Calculations with SevenNet-0+D3(BJ) in SevenNet provide the maximum shift of a host atom, defect formation energy and outward shift of the neighbours of the 10 point defects in crystals that contain phosphorus compiled below.

| crystal | crystal structure | defect | max. shift of a host atom (Å) | defect formation energy (eV) | mean outward shift of neighbours (Å) |
|---|---|---|---|---|---|
| Al2PN | R3m | Al vacancy (3-fold site), cell of 27 atoms | 0.341 | 3.2 | 0.341 |
| Al2SbP | R3m | Sb-on-Al antisite (next to 3 P and 1 Sb), cell of 28 atoms | 0.286 | 1.3 | 0.242 |
| GaAlP2 | Pm | Al-on-P antisite (site 4 of 6), cell of 24 atoms | 0.192 | 2.7 | 0.175 |
| GaInAsP | R3m | In-on-As antisite, cell of 28 atoms | 0.151 | 1.5 | 0.118 |
| Ga8Sb2As3P3 | Pm | As-on-Ga antisite (site 2 of 8), cell of 32 atoms | 0.156 | 1.0 | 0.039 |
| Al3In3As5P | Pmm2 | As vacancy (site 5 of 5), cell of 23 atoms | 1.022 | 3.4 | -0.151 |
| Al5GaAs3P3 | P3m1 | Al vacancy (site 2 of 5), cell of 47 atoms | 0.385 | 3.1 | -0.279 |
| Al5Ga3Sb4P4 | R3m | Al vacancy (site 3 of 5), cell of 47 atoms | 2.038 | 1.9 | -0.464 |
| Li2TaPO6 | R3 | O vacancy (next to 1 P), cell of 39 atoms | 0.653 | 5.4 | -0.558 |
| SiP2 | Pbam | Si vacancy (site 2 of 2), cell of 47 atoms | 2.106 | 0.9 | -0.591 |

Among the entries, the largest maximum shift of a host atom belongs to the Si vacancy in SiP2, at 2.106 Å, and the smallest to the In-on-As antisite in GaInAsP, at 0.151 Å. A larger outward shift of the neighbours generally goes with a smaller maximum shift of a host atom in this set. The tendency does not hold for the Al vacancy in Al2PN relative to the In-on-As antisite in GaInAsP: with 0.341 Å against 0.118 Å, the Al vacancy in Al2PN has the larger outward shift of the neighbours, but its maximum shift of a host atom of 0.341 Å is larger than that of the In-on-As antisite in GaInAsP, 0.151 Å.

The defects are neutral, and their energies refer to atoms exchanged with the pure elements.